### Crystals of three elements: Fermi velocity and density of states near the Fermi level

I ran LDA calculations in FLEUR MaX-R8.1 for 11 crystals of three elements, and the table collects their Fermi velocity and density of states near the Fermi level. I used structures that had already been relaxed with r2SCAN. Mean atomic masses are not from the calculations but from the formulas.

```
crystal                mean atomic mass (u)  mean Fermi velocity (×10⁵ m/s)  DOS within 0.2 eV of the Fermi level (states/eV per atom)
InCuPd2 (I4/mmm)                      97.80                           10.12                                                        0.2
InCuGe (half-Heusler)                 83.67                            9.08                                                        0.3
GeSnPb2 (P-4m2)                      151.44                            6.60                                                        0.2
AlNiCu2 (P4/mmm)                      53.19                            5.63                                                        0.5
YInP2 (P4/mmm)                        66.42                            5.43                                                        0.4
TaVC2 (P-6m2)                         63.98                            3.83                                                        0.5
Ti2SiGe (C2/m)                        49.11                            3.46                                                        0.6
TiAlNi2 (Heusler)                     48.06                            3.07                                                        0.9
NiCu2Pt (P4/mmm)                      95.22                            2.64                                                        1.3
VRuSi (half-Heusler)                  60.03                            2.27                                                        1.6
CoNiO2 (R-3m)                         37.41                            2.00                                                        0.6
```

- I see a general tendency for a higher density of states near the Fermi level to go with a lower Fermi velocity.
- One exception is NiCu2Pt: its density of states near the Fermi level is higher than that of CoNiO2 (1.3 states/eV per atom against 0.6 states/eV per atom), yet its Fermi velocity is higher (2.64 ×10⁵ m/s against 2.00 ×10⁵ m/s).
- The 3 crystals that contain indium have a mean Fermi velocity of 8.21 ×10⁵ m/s. The others average 3.69 ×10⁵ m/s.